### Crystals that contain carbon: density and Young's modulus

Here we collect 8 crystals that contain carbon. For each one the table gives the density and Young's modulus, calculated with PET-MAD-S 1.6 using UPET.

| crystal | density (g/cm³) | Young's modulus (GPa) |
|---|---|---|
| Ti2Al3C4 (P6_3/mmc) | 3.85 | 340.4 |
| Ti2VSiC2 (P6_3mc) | 4.80 | 305.6 |
| TiZnSeC (Pmm2) | 4.90 | 88.4 |
| Ge2Sn3PbC2 (R3m) | 6.73 | 42.5 |
| VTlC2 (R3m) | 7.95 | 95.6 |
| Nb4Ru2CN (P-3m1) | 9.05 | 170.0 |
| GePb6C5 (R3) | 9.11 | 102.6 |
| ZrWC (Pm) | 11.91 | 286.6 |

Knowing the density of one of these crystals tells you little about its Young's modulus.